# Minimum direct gap, ionisation energy and electron affinity in films that contain oxygen, calculated values

Below are 11 films that contain oxygen. For each, the table gives minimum direct gap, ionisation energy and electron affinity as calculated with rev-vdW-DF2 in VASP. The crystal structures come from an earlier relaxation with r2SCAN.

| crystal | crystal structure | film | minimum direct gap (eV) | ionisation energy (eV) | electron affinity (eV) |
|---|---|---|---|---|---|
| SiGeO4(001) | P2_1/c | 9.4 Å | 2.670 | 7.3 | 4.7 |
| Ga2O3(0001) | R-3c | 9.0 Å | 2.870 | 7.0 | 4.1 |
| CdGeO3(11-20) | R-3c | 5.3 Å | 1.201 | 6.4 | 5.2 |
| Sc2O3(100) | C2/m | 22.5 Å | 3.778 | 6.8 | 3.0 |
| Ta2O5(010) | Pmmn | 19.5 Å | 1.994 | 5.8 | 4.7 |
| CaMoO4(001) | I4_1/a | 8.5 Å | 3.356 | 7.6 | 4.3 |
| ZrHfO4(010) | Pc | 5.2 Å | 3.909 | 7.5 | 3.6 |
| Zn3SO2(110) | Cmc2_1 | 10.2 Å | 1.706 | 6.5 | 4.8 |
| GeSnO4(010) | Cmmm | 13.3 Å | 1.118 | 7.6 | 6.5 |
| ZnCdO2(11-20) | P3m1 | 10.1 Å | 0.635 | 5.9 | 5.3 |
| SnSiO4(010) | Cmmm | 12.9 Å | 1.657 | 7.5 | 5.9 |

The minimum direct gap of ZrHfO4(010) is 3.909 eV, the largest here. The minimum direct gap of ZnCdO2(11-20) is 0.635 eV, the smallest here. A larger electron affinity mostly goes with a smaller minimum direct gap in this table. CaMoO4(001) goes against this: its electron affinity is larger than that of Ga2O3(0001) (4.3 eV against 4.1 eV), yet its minimum direct gap is larger (3.356 eV against 2.870 eV).